Listed here are 9 crystals of space group C2/c together with their band gap, mean nearest-neighbour distance and formation energy. The calculations used PBEsol as implemented in Quantum ESPRESSO.

```
crystal	band gap (eV)	mean nearest-neighbour distance (Å)	formation energy (eV/atom)
BeCd2	0.0	2.55	0.244
BaC2	2.0	1.82	0.144
CaC2	1.7	1.69	0.067
SrTe2C2N2	2.1	1.64	-0.084
CuS	0.0	2.26	-0.182
ScBiS2	0.0	2.59	-1.294
LaNbS4	0.3	2.45	-1.419
CaCrCl5	0.5	2.37	-1.621
NaLiV2O6	3.1	1.78	-2.379
```

Crystals with a larger band gap mostly have a smaller mean nearest-neighbour distance. The trend does not hold for LaNbS4 and CuS. Although the band gap of LaNbS4 is larger (0.3 eV versus 0.0 eV), its mean nearest-neighbour distance is larger (2.45 Å versus 2.26 Å). The largest mean nearest-neighbour distance in the table belongs to ScBiS2, at 2.59 Å, and the smallest to SrTe2C2N2, at 1.64 Å.